## Project table of crystals of space group Pm with shear modulus, volume per atom and Debye temperature

Below are calculated shear modulus, volume per atom and Debye temperature for 9 crystals of space group Pm. The method throughout is SevenNet-0, and the code is SevenNet 0.13.0. No calculation is needed for the mean atomic mass: it follows from the chemical formula.

| crystal | mean atomic mass (u) | shear modulus (GPa) | volume per atom (Å³) | elastic Debye temperature (K) |
|---|---|---|---|---|
| VNiSiGe | 52.6 | 46.8 | 13.9 | 380.88 |
| GeSn5N8 | 55.6 | 35.1 | 16.6 | 329.25 |
| Al3GaSbAs2P | 56.7 | 27.4 | 24.1 | 305.68 |
| AlGaSbP | 62.4 | 21.8 | 24.8 | 261.89 |
| Zr4Pt3RuSi4 | 97.0 | 47.2 | 16.5 | 290.53 |
| NiAg4PdSn2 | 104.3 | 11.5 | 17.7 | 140.90 |
| AlInBiAs | 106.4 | 12.5 | 31.0 | 158.27 |
| PdPt7Si7Ge | 108.8 | 20.5 | 15.6 | 180.10 |
| Pt3IrSi3Ge | 116.8 | 26.7 | 15.6 | 198.18 |

Where the Debye temperature is higher, the shear modulus is usually higher too. For GeSn5N8 and Zr4Pt3RuSi4 the rule breaks down. The Debye temperature is 329.25 K for GeSn5N8 and 290.53 K for Zr4Pt3RuSi4, while the shear modulus is 35.1 GPa for GeSn5N8 and 47.2 GPa for Zr4Pt3RuSi4, so the shear modulus of GeSn5N8 is lower.

The highest shear modulus belongs to Zr4Pt3RuSi4, with 47.2 GPa, and the lowest shear modulus to NiAg4PdSn2, with 11.5 GPa. If we take only the 4 crystals that contain silicon, the shear modulus averages 35.3 GPa. Over the remaining crystals it averages 21.7 GPa.